### Band gap and mean nearest-neighbour distance of crystals of space group Cm

The following data cover 10 crystals of space group Cm. For each crystal they give the band gap and mean nearest-neighbour distance, calculated with PBE in CP2K 2026.2.

| crystal | band gap (eV) | mean nearest-neighbour distance (Å) |
|---|---|---|
| Al5CoIr | 0.00 | 2.54 |
| Bi2TeC | 0.00 | 2.60 |
| Ge5Sn3 | 0.00 | 2.58 |
| Si3Ge2 | 0.53 | 2.39 |
| TaNb3As4P4 | 0.00 | 2.54 |
| Al2SbP | 1.17 | 2.47 |
| Al2InAsP2 | 1.59 | 2.43 |
| LaYTa2O8 | 3.68 | 1.99 |
| MgZnSe2 | 1.58 | 2.52 |
| Al5CoCu | 0.00 | 2.55 |

In most cases, a larger band gap goes with a smaller mean nearest-neighbour distance. The trend does not hold for MgZnSe2 relative to Si3Ge2. The band gap is larger for MgZnSe2 (1.58 eV) than for Si3Ge2 (0.53 eV). The mean nearest-neighbour distance of MgZnSe2 (2.52 Å) is nonetheless larger than that of Si3Ge2 (2.39 Å).